**Crystals of space group Pmm2: net spin moments per atom**

For 14 crystals of space group Pmm2, the table gives the net spin moments per atom. These are calculated values, obtained with PBEsol in SIESTA. Structures were relaxed with PBE first, and the properties were then calculated on those fixed structures with a different method. Keep in mind that the mean atomic mass is simply worked out from the formula and is not an output of the calculations.

| crystal | net moment per atom (μB) | mean atomic mass (u) |
|---|---|---|
| Ti6Al7Co3 | 0.00 | 41 |
| MnFe2CoNi8 | 1.31 | 58 |
| Co2NiCu | 1.00 | 60 |
| CoNiCu2 | 0.50 | 61 |
| TaVCN | 0.00 | 64 |
| Co2Ni2Cu3Pd | 0.58 | 67 |
| ScZr2V | 0.30 | 70 |
| CoNiCuRh | 0.83 | 71 |
| CoNiCuPd | 0.65 | 72 |
| Fe3WMo2Ge2 | 0.78 | 86 |
| Fe3CoNi4Pt4 | 1.26 | 103 |
| MnCoPdPt | 0.00 | 104 |
| Fe3CoAg4Pt4 | 1.08 | 120 |
| CoCuAuPt | 0.57 | 129 |

Within this table, the mean atomic mass and the net spin moment per atom look unrelated. Averaged over the 4 crystals that contain iron, the net spin moment per atom is 1.11 μB, compared with 0.44 μB for the rest.